# Computed bulk modulus, transverse speed of sound and band gap across crystals that contain nitrogen

The table lists bulk modulus, transverse speed of sound and band gap for 18 crystals that contain nitrogen, all calculated with r2SCAN in VASP. Bear in mind that some of these crystals exist only on paper. Calculations like these do not show whether they can be made.

```
crystal	structure	bulk modulus (GPa)	transverse speed of sound (km/s)	band gap (eV)
Sc2AlGaN4	P2/m	232	5.30	1.5
Y3InN4	R-3m	172	4.02	1.3
HfPN3	Amm2	185	3.49	1.2
CdGeN2	I-42d	163	3.30	1.2
ZrPN3	Amm2	174	4.10	1.0
AlIn3N4	P-43m	156	3.31	0.9
Ga2InN3	P3m1	169	3.59	0.8
Sr6BiAsN2	Fm-3m	50	2.87	0.7
Sr6BiSbN2	Fm-3m	49	2.81	0.6
ZrSiCN	P4/mmm	211	5.38	0.0
Ga3P2N	P3m1	104	3.57	0.0
Cd3BN3	P4/mmm	118	2.26	0.0
Zr4CN3	Pm-3m	257	4.86	0.0
TiNbN2	P4/mmm	309	4.91	0.0
HfCrN2	P4/mmm	249	4.10	0.0
WN	NiAs type	420	3.92	0.0
TiWN2	Pmm2	348	4.87	0.0
In4PN3	P-43m	113	2.70	0.0
```

- The bulk modulus broadly follows the transverse speed of sound: a higher transverse speed of sound usually comes with a higher bulk modulus.
- ZrSiCN goes against this: its transverse speed of sound is higher than that of WN (5.38 km/s against 3.92 km/s), yet its bulk modulus of 211 GPa is lower than the 420 GPa of WN.
- Sr6BiAsN2 and Cd3BN3 also go against the trend. Sr6BiAsN2 has the higher transverse speed of sound (2.87 km/s against 2.26 km/s), yet its bulk modulus is lower (50 GPa against 118 GPa).
- Mean transverse speed of sound: 4.78 km/s for the 3 crystals that contain zirconium, 3.67 km/s for the rest.
- Of all entries, ZrSiCN shows the highest transverse speed of sound (5.38 km/s) and Cd3BN3 the lowest (2.26 km/s).